Band gaps of crystals that contain oxygen

The table lists band gaps for 10 crystals that contain oxygen, calculated with r2SCAN in GPAW. Before the calculations, each structure was relaxed with PBE. The mean atomic mass column follows directly from each formula and was not calculated. Calculations of this kind do not show whether all of these crystals can be made, and some exist only on paper.

```
crystal             mean atomic mass (u)  band gap (eV)
Li4WO4 (I4/m)                       30.6          0.000
CuScO2 (P4/mmm)                     35.1          0.000
TlBiSeO (C2/m)                     127.1          0.643
Hg4B3SbO10 (Cm)                     62.0          1.752
MgAl2SiO6 (P-6m2)                   20.2          1.982
BaTi4Pb3O12 (I4mm)                  57.1          2.280
KLiTa2O6 (Amm2)                     50.4          2.917
Li2ZrO3 (C2/c)                      25.5          4.456
CsReO4 (I4_1/amd)                   63.9          4.490
ScAlO3 (R3c)                        24.0          5.218
```

There is no evident relation between the mean atomic mass and the band gap among the crystals listed.